For 7 crystals of two elements, the table gives band gaps as calculated with r2SCANh in the unnamed plane-wave code. The crystal structures were relaxed beforehand with another method, r2SCAN+D3(BJ). The column of mean atomic mass follows from the formula alone.

```
crystal  structure  band gap (eV)  mean atomic mass (u)
SnF4          C2/c            5.2                 38.94
Sb2Te3        C2/m            0.7                125.26
PbF4          C2/c            3.0                 56.64
GeF4          C2/c            7.7                 29.72
Sb2S3         C2/m            1.8                 67.94
Sb2Se3        C2/m            1.2                 96.09
SiF4          C2/c           10.0                 20.82
```

SiF4 shows the largest band gap here (10.0 eV), Sb2Te3 the smallest (0.7 eV). The order by mean atomic mass is the exact reverse of the order by band gap.

In the series SiF4 10.0 eV, GeF4 7.7 eV, SnF4 5.2 eV, PbF4 3.0 eV, one element is replaced by the next one down its group each time, and the band gap decreases at each step. On average, the band gap is 6.5 eV for the 4 crystals that contain fluorine and 1.2 eV for the others.